For 17 crystals that contain zirconium, the density and elastic constant C44 were obtained from PBEsol calculations carried out with the unnamed code, and the results are collected in the following table.

| crystal | density (g/cm³) | C44 (GPa) |
|---|---|---|
| ZrTiIrMo (F-43m) | 11.024 | 73 |
| ZrPd7As2 (I4/mmm) | 10.155 | 69 |
| ZrTaNbVC4 (R3m) | 8.900 | 233 |
| ZrInNi2 (P6_3/mmc) | 8.608 | 54 |
| ZrMoN2 (P4/mmm) | 8.265 | 91 |
| ZrNbMoC2 (R3m) | 7.796 | 99 |
| Zr2NbCN2 (I4mm) | 7.502 | 135 |
| ZrAlCuAg (P4mm) | 7.451 | 84 |
| Zr4C3N (Pm-3m) | 6.894 | 168 |
| ZrC (rock salt) | 6.739 | 156 |
| ZrSn3Te8 (R-3m) | 6.566 | 7 |
| Zr6AlSnC2 (Fm-3m) | 6.534 | 46 |
| ScZrTaO6 (P4_2nm) | 6.315 | 93 |
| ZrTi3N4 (Pm-3m) | 6.017 | 149 |
| ZrTi4N5 (I4/m) | 5.944 | 152 |
| ZrAlSiC (P4/mmm) | 4.255 | 1 |
| Zr3Si3N8 (P-6) | 4.128 | 21 |

The values of the elastic constant C44 and the density vary independently of each other in this table, as far as can be seen.